**Table of density and maximum zone-centre phonon frequency without LO shift for crystals of space group I4/mmm**

For 12 crystals of space group I4/mmm, the density and maximum zone-centre phonon frequency without LO shift were computed with r2SCAN using VASP, and the results are collected in the following table. The mean atomic mass in the table is not a calculated result but follows from the chemical formula.

```
crystal   mean atomic mass (u)  density (g/cm³)  max. phonon at Γ, no LO shift (cm⁻¹)
Bi2SeO2                  105.8             9.41                                434.83
TaSi2                     79.0             9.03                                349.03
AlRh2                     77.6             9.51                                352.30
ScNi2Ge2                  61.5             6.87                                277.31
Sr4P2O                    61.2             3.84                                384.54
Cr2Ga                     57.9             7.88                                380.39
As2SeO2                   52.2             6.08                                447.99
NbH                       47.0             7.75                               1699.00
BaBe2P2                   43.5             3.99                                575.29
SrN2                      38.5             4.21                               1582.93
Y2Sc3N5                   38.3             4.95                                653.06
Cu2CN2                    33.4             4.55                               1999.13
```

The lowest maximum zone-centre phonon frequency without LO shift was calculated for ScNi2Ge2, 277.31 cm⁻¹, whereas Cu2CN2 reaches the highest maximum zone-centre phonon frequency without LO shift in the set, 1999.13 cm⁻¹. The mean atomic masses roughly run against the maximum zone-centre phonon frequencies without LO shift, with the lower mean atomic masses found mostly among the crystals of higher maximum zone-centre phonon frequency without LO shift. Compare Bi2SeO2 and ScNi2Ge2: the maximum zone-centre phonon frequency without LO shift is higher for Bi2SeO2 (434.83 cm⁻¹ against 277.31 cm⁻¹), whereas the mean atomic mass of Bi2SeO2 is higher (105.8 u against 61.5 u). This does not follow the tendency. A further exception is found for NbH and Y2Sc3N5: NbH has the higher maximum zone-centre phonon frequency without LO shift (1699.00 cm⁻¹ against 653.06 cm⁻¹), yet its mean atomic mass is higher than that of Y2Sc3N5 (47.0 u against 38.3 u). A mean maximum zone-centre phonon frequency without LO shift of 1411.71 cm⁻¹ is obtained for the 3 crystals that contain nitrogen, compared with 544.52 cm⁻¹ for the others.